### Crystals that contain arsenic: volume per atom and formation energy

The table below lists the volume per atom and formation energy of 9 crystals that contain arsenic, all calculated with PBEsol+D3(BJ) in SIESTA.

```
crystal       structure  volume per atom (Å³)  formation energy (eV/atom)
GaIn4Sb3As2          Cm                30.237                       -0.06
In5Sb2As3            Cm                30.211                       -0.08
AlIn4Sb2As3          Cm                28.997                       -0.11
In3As2P            Imm2                26.933                       -0.15
ZnCdAsI            P3m1                27.735                       -0.23
Ga3AsPN            Imm2                17.456                       -0.27
Bi4AsTeSe3Br         Cm                28.538                       -0.32
Al5As4N             R3m                20.045                       -0.38
Al5As4P             R3m                22.200                       -0.41
```

- GaIn4Sb3As2 has the highest formation energy in the table (-0.06 eV/atom), and Al5As4P has the lowest formation energy (-0.41 eV/atom).
- There is a general tendency for the volume per atom to be larger where the formation energy is higher, with some exceptions.
- A case that breaks the pattern is In3As2P. Its formation energy is higher than that of Bi4AsTeSe3Br (-0.15 eV/atom vs. -0.32 eV/atom), and still its volume per atom is smaller, 26.933 Å³ against 28.538 Å³ for Bi4AsTeSe3Br.
- Averaged over the 4 crystals that contain indium, the formation energy is -0.10 eV/atom, compared with -0.32 eV/atom for the others.